## Calculated maximum atomic spin moment and maximum gap near the Fermi level of point defects in crystals that contain nitrogen

Listed below are 14 point defects in crystals that contain nitrogen together with their maximum atomic spin moment and maximum gap near the Fermi level, as calculated in GPAW at the HSE06@PBE level. Before these calculations, the structures were relaxed using LDA, which is not the method used for the values here.

```
crystal,crystal structure,defect,max. spin moment of an atom (μB),max. gap near the Fermi level (eV)
AlBN2,P-4m2,"N vacancy, −1.2% biaxial strain in the (001) plane, cell of 63 atoms",0.05,2.293
SiGeN2O,Cm,"N vacancy (next to 2 Ge and 1 Si), cell of 29 atoms",0.12,1.931
Si9Ge3N16,P1,"N vacancy (site 8 of 16), cell of 27 atoms",0.16,2.326
Si2N2O,Cmc2_1,"Cl-doped, cell of 30 atoms",0.17,4.504
MgSiN2,Pna2_1,"C-doped, cell of 32 atoms",0.19,3.391
Mg2SiSnN4,I-4,"N interstitial, cell of 33 atoms",0.20,2.174
Al5GaN6,Cm,"Al vacancy (site 5 of 5), cell of 35 atoms",0.22,3.033
Si3N4,I-43d,"C-doped, cell of 28 atoms",0.22,2.427
MgGeN2,Pna2_1,12.5% C,0.22,1.961
Si2GeN4,P2_1/m,"C-doped, cell of 28 atoms",0.22,2.889
GaAl3N4,P-43m,"Al vacancy, cell of 31 atoms",0.22,2.523
GaN,zinc blende,"Ga vacancy, cell of 31 atoms",0.22,1.646
Si5GeN8,Pm,"C-doped, cell of 42 atoms",0.22,2.662
Ga3AlN4,Cmm2,"Al vacancy, +1% biaxial strain in the (110) plane, cell of 31 atoms",0.23,1.824
```

The maximum gap near the Fermi level ranges from 1.646 eV for the Ga vacancy in GaN up to 4.504 eV for Cl-doped Si2N2O. In this table there is no clear relation between the maximum gap near the Fermi level and the maximum atomic spin moment. With maximum gaps near the Fermi level of 2.293 eV and 2.326 eV, the N vacancy in AlBN2 and the N vacancy in Si9Ge3N16 are close in this respect, yet the maximum atomic spin moment is 0.05 μB for the one and 0.16 μB for the other.